The table lists ionisation energy and band gap for 8 sheets that contain sodium, calculated with HSE06 in VASP. Structures had been relaxed with PBEsol before these calculations.

| crystal | ionisation energy (eV) | band gap (eV) |
|---|---|---|
| NaBiCl4 | 8.2 | 3.8 |
| Na2ReBr6 | 7.5 | 2.9 |
| Na2ReIBr5 | 7.3 | 2.7 |
| NaSbBr4 | 7.2 | 2.7 |
| Na2ReI3Br3 | 7.2 | 2.5 |
| Na2ReI4Br2 | 7.1 | 2.5 |
| Na2ReI6 | 7.0 | 2.4 |
| Na2O | 3.3 | 1.9 |

A higher ionisation energy is mostly found in crystals whose band gap is larger.